Calculations with VASP at the PBE level yielded the density and volume per atom reported below for 16 crystals that contain beryllium. Unlike the other columns, the mean atomic mass was obtained from the formula rather than from the calculations.

```
crystal     structure  mean atomic mass (u)  density (g/cm³)  volume per atom (Å³)
NaBeF3         Pmc2_1                 17.80             1.97                 15.01
Be2B3            Cmm2                 10.09             1.97                  8.50
BeS       zinc blende                 20.54             2.35                 14.50
Be3Se2S        I4/mmm                 36.17             3.06                 19.64
Be5GeN2          P3m1                 18.21             3.24                  9.34
Be3Te             R3m                 38.66             3.56                 18.04
BeCdS4         P2_1/c                 41.61             3.90                 17.73
Be3Te2Se         F222                 60.20             4.37                 22.88
BeSe4           P-3m1                 64.98             5.62                 19.20
BeSn2           P-3m1                 82.14             6.33                 21.56
ErBe          WC type                 88.14             6.64                 22.04
BeCd2Te3        P-3m1                102.77             6.69                 25.51
Be3IrTe4        P-43m                 91.21             7.06                 21.45
ErBe             Pmma                 88.14             7.66                 19.10
Be4Os          I4/mmm                 45.26             8.09                  9.29
TaBe        rock salt                 94.98            11.38                 13.86
```

- Across the table, the mean atomic mass generally follows the density: where the density is higher, the mean atomic mass is usually higher too.
- This trend does not hold for every pair, however. Of Be4Os and ErBe (WC type), Be4Os has the higher density (8.09 g/cm³ against 6.64 g/cm³), yet its mean atomic mass (45.26 u) is lower than that of ErBe (WC type) (88.14 u).
- That ErBe (WC type) is less dense than Be4Os even though its atoms are heavier is explained by the space they occupy, namely 22.04 Å³ per atom against 9.29 Å³ for Be4Os.
- A further exception concerns ErBe (Pmma) and BeCd2Te3: although ErBe (Pmma) has the higher density (7.66 g/cm³ against 6.69 g/cm³), its mean atomic mass of 88.14 u is lower than the 102.77 u found for BeCd2Te3.
- The lower density of BeCd2Te3 compared with ErBe (Pmma), despite its heavier atoms, follows from its larger volume per atom, which is 25.51 Å³ for BeCd2Te3 and 19.10 Å³ for ErBe (Pmma).
- Averaged over the 3 crystals that contain sulfur, the density is 3.10 g/cm³, compared with 5.74 g/cm³ for the others.